# Computed shear modulus, Fermi velocity and band gap across crystals that contain aluminium

The table covers 9 crystals that contain aluminium. Each row gives shear modulus, Fermi velocity and band gap as calculated with PBEsol, using VASP.

```
crystal      structure  shear modulus (GPa)  mean Fermi velocity (×10⁵ m/s)  band gap (eV)
ScAlAu2        Heusler                   26                           7.033          0.000
AlGaAu    half-Heusler                   29                          11.432          0.000
NbAlCuPt         F-43m                   34                           4.057          0.000
Al2CoAg        Heusler                   47                           5.301          0.000
AlGaCo    half-Heusler                   48                           5.691          0.000
AlNiCu            Pmmm                   53                           6.310          0.000
AlCo2Ag         P4/mmm                   68                           1.886          0.000
VAlCo2         Heusler                  109                           2.322          0.000
AlRh2Ir         P4/mmm                  132                           3.702          0.000
```

The shear modulus ranges from 26 GPa for ScAlAu2 up to 132 GPa for AlRh2Ir. As a rule, though not a strict one, a crystal with a higher Fermi velocity has a lower shear modulus. Against this tendency, AlNiCu has a higher Fermi velocity than NbAlCuPt (6.310 ×10⁵ m/s against 4.057 ×10⁵ m/s) and yet a higher shear modulus (53 GPa against 34 GPa).